We calculated the shear modulus, Poisson's ratio, transverse speed of sound and volume per atom of 7 crystals that contain selenium. The method was PET-OMat-S. The program was UPET. The results are collected in the table below.

```
crystal      structure  shear modulus (GPa)  Poisson's ratio  transverse speed of sound (km/s)  volume per atom (Å³)
CaY2Se4           P2/m                   26           0.2329                               2.4                28.757
ZrWSn2Se4S4       C2/m                   18           0.2473                               1.9                26.065
BeCd2Se3            Cc                   23           0.3071                               2.1                24.901
Ga2AgAsSeS      C222_1                   24           0.3078                               2.2                23.978
ZnIn3Se3S        Pm-3m                   22           0.3103                               1.9                23.612
ZnCd2Hg2Se5       Imm2                   16           0.3361                               1.6                28.920
Cd3HgTeSeS2       Amm2                   14           0.3586                               1.6                29.743
```

There is a tendency in the table. Crystals with a higher Poisson's ratio generally show a lower transverse speed of sound. It holds for most crystals, but not necessarily for all. Be careful with this trend. For Ga2AgAsSeS, the Poisson's ratio is 0.3078 and the transverse speed of sound is 2.2 km/s. For ZrWSn2Se4S4, the Poisson's ratio is 0.2473 and the transverse speed of sound is 1.9 km/s. Here the higher Poisson's ratio comes with a transverse speed of sound that is higher. Take the 3 crystals that contain cadmium. Their Poisson's ratio averages 0.3339. The other crystals average 0.2746. Which crystal has the highest Poisson's ratio? The answer is Cd3HgTeSeS2, with 0.3586. The lowest Poisson's ratio is found for CaY2Se4, with 0.2329.